# Point defects in crystals that contain copper: calculated distance to the site's neighbours and change in volume per atom

Using the unnamed code with PBEsol, distance to the site's neighbours and change in volume per atom were calculated for 8 point defects in crystals that contain copper. The table gives the results.

| crystal | crystal structure | defect | mean distance to neighbours (Å) | change in volume (%) |
|---|---|---|---|---|
| Al2Cu | I4/mcm | 12.5% Nb | 2.65 | 3.871 |
| Cu2ZnSnSe4 | I-42m | Li-doped, cell of 40 atoms | 2.48 | 0.442 |
| Cu2SiS3 | Cc | 25% V | 2.23 | 0.596 |
| Cu3AsSe4 | I-42m | 16.7% Cd | 2.63 | 5.143 |
| Cu4SnP10 | R3m | 5% Ge | 2.32 | 0.308 |
| ThCu2 | P6/mmm | 16.7% Co | 2.47 | -0.746 |
| CuAu5Sn6 | P-3m1 | 20% Zn | 2.75 | -0.786 |
| Ni2Cu2N | P4/mmm | 12.5% Al | 1.96 | 0.846 |

Of all entries, CuAu5Sn6 with 20% Zn has the largest distance to the site's neighbours (2.75 Å) and Ni2Cu2N with 12.5% Al the smallest (1.96 Å). Plotted against each other, change in volume per atom and distance to the site's neighbours show no clear pattern for these crystals.